Calculated Young's modulus and elastic constant C33 of crystals of four elements

Here I collect 14 crystals of four elements together with their Young's modulus and elastic constant C33. All values come from my own PET-OMat-S calculations in UPET.

```
crystal,Young's modulus (GPa),C33 (GPa)
Mg4Zn3CdTe8 (R3m),38.29,64
Li4ZnIn2Co (R3m),64.06,101
V2CuAuSe4 (P-6m2),67.41,284
Ge8Te4SeS3 (R-3m),69.99,62
LiNd2AgSb4 (P-4m2),77.92,68
Ba2La2CuO6 (I4/mmm),106.98,125
Mn2CdSnO6 (P-3m1),120.57,247
LaCoCuSi2 (I-4m2),158.91,156
MnFe3Co2Pd2 (P4mm),178.97,223
MnFeCo3Pd3 (R-3m),185.53,308
Si4GeSn2C5 (P3m1),198.79,296
YSc3InN5 (R3m),280.51,349
ZrCrCN (P4/mmm),329.13,548
ZrTi3Nb2N6 (P4/mmm),330.54,510
```

Where the elastic constant C33 is higher, the Young's modulus is mostly higher as well. I would point to V2CuAuSe4 and Ba2La2CuO6 as a case that goes against this. Although V2CuAuSe4 has the higher elastic constant C33 (284 GPa, compared with 125 GPa), its Young's modulus (67.41 GPa) is lower than that of Ba2La2CuO6 (106.98 GPa). Among the 3 crystals that contain nitrogen, the elastic constant C33 averages 469 GPa. Among the others it averages 176 GPa. Of the crystals in the table, ZrCrCN has the highest elastic constant C33 (548 GPa) and Ge8Te4SeS3 the lowest (62 GPa).